# Table of transverse speed of sound, Poisson's ratio, volume per atom and shear modulus for crystals of space group Cm that contain tungsten

This section reports calculated values of the transverse speed of sound, Poisson's ratio, volume per atom and shear modulus for 18 crystals of space group Cm that contain tungsten. All calculations were carried out in UPET at the PET-OMat-S level.

```json
[
  {"crystal": "W3Mo2N5", "transverse speed of sound (km/s)": 3.18, "Poisson's ratio": 0.334, "volume per atom (Å³)": 10.29, "shear modulus (GPa)": 133.0},
  {"crystal": "NiPt3W", "transverse speed of sound (km/s)": 2.27, "Poisson's ratio": 0.331, "volume per atom (Å³)": 14.66, "shear modulus (GPa)": 97.0},
  {"crystal": "TaWMo3", "transverse speed of sound (km/s)": 2.78, "Poisson's ratio": 0.318, "volume per atom (Å³)": 16.29, "shear modulus (GPa)": 103.1},
  {"crystal": "NbW2CN2", "transverse speed of sound (km/s)": 3.30, "Poisson's ratio": 0.314, "volume per atom (Å³)": 11.34, "shear modulus (GPa)": 133.5},
  {"crystal": "Nb3Co6AgW3", "transverse speed of sound (km/s)": 2.82, "Poisson's ratio": 0.303, "volume per atom (Å³)": 13.85, "shear modulus (GPa)": 94.4},
  {"crystal": "Nb3Co6PtW3", "transverse speed of sound (km/s)": 2.83, "Poisson's ratio": 0.302, "volume per atom (Å³)": 13.74, "shear modulus (GPa)": 102.4},
  {"crystal": "Nb3Co6CuW3", "transverse speed of sound (km/s)": 2.94, "Poisson's ratio": 0.297, "volume per atom (Å³)": 13.38, "shear modulus (GPa)": 103.0},
  {"crystal": "WMoN3F3", "transverse speed of sound (km/s)": 2.99, "Poisson's ratio": 0.290, "volume per atom (Å³)": 16.06, "shear modulus (GPa)": 43.7},
  {"crystal": "W2P3N", "transverse speed of sound (km/s)": 3.10, "Poisson's ratio": 0.286, "volume per atom (Å³)": 14.69, "shear modulus (GPa)": 86.2},
  {"crystal": "Ta5WC2N4", "transverse speed of sound (km/s)": 3.54, "Poisson's ratio": 0.258, "volume per atom (Å³)": 11.62, "shear modulus (GPa)": 174.0},
  {"crystal": "Ta2W4C5N", "transverse speed of sound (km/s)": 3.94, "Poisson's ratio": 0.229, "volume per atom (Å³)": 10.82, "shear modulus (GPa)": 231.9},
  {"crystal": "Ta2W4C3N3", "transverse speed of sound (km/s)": 3.97, "Poisson's ratio": 0.225, "volume per atom (Å³)": 10.69, "shear modulus (GPa)": 239.8},
  {"crystal": "WMo2C3", "transverse speed of sound (km/s)": 4.69, "Poisson's ratio": 0.225, "volume per atom (Å³)": 10.46, "shear modulus (GPa)": 239.1},
  {"crystal": "CrFe10W", "transverse speed of sound (km/s)": 3.08, "Poisson's ratio": 0.210, "volume per atom (Å³)": 10.99, "shear modulus (GPa)": 94.9},
  {"crystal": "W3Si4Ge2", "transverse speed of sound (km/s)": 3.71, "Poisson's ratio": 0.206, "volume per atom (Å³)": 14.23, "shear modulus (GPa)": 144.6},
  {"crystal": "WSiGe", "transverse speed of sound (km/s)": 3.56, "Poisson's ratio": 0.206, "volume per atom (Å³)": 14.54, "shear modulus (GPa)": 136.4},
  {"crystal": "W3Si5Ge", "transverse speed of sound (km/s)": 3.87, "Poisson's ratio": 0.206, "volume per atom (Å³)": 13.95, "shear modulus (GPa)": 151.4},
  {"crystal": "VW3Si7Ge", "transverse speed of sound (km/s)": 4.12, "Poisson's ratio": 0.197, "volume per atom (Å³)": 13.71, "shear modulus (GPa)": 149.3}
]
```

Of all crystals listed, W3Mo2N5 shows the highest Poisson's ratio (0.334). At the other end of the range stands VW3Si7Ge, with 0.197. Ordering the crystals by Poisson's ratio shows that the transverse speed of sound mostly runs the other way. Those with a higher Poisson's ratio usually have a lower transverse speed of sound. Against this tendency, W3Mo2N5 has a higher Poisson's ratio than Nb3Co6PtW3 (0.334 and 0.302) but a higher transverse speed of sound (3.18 km/s and 2.83 km/s). Averaged over the 4 crystals that contain germanium, the Poisson's ratio is 0.204. The average for the other crystals is 0.280.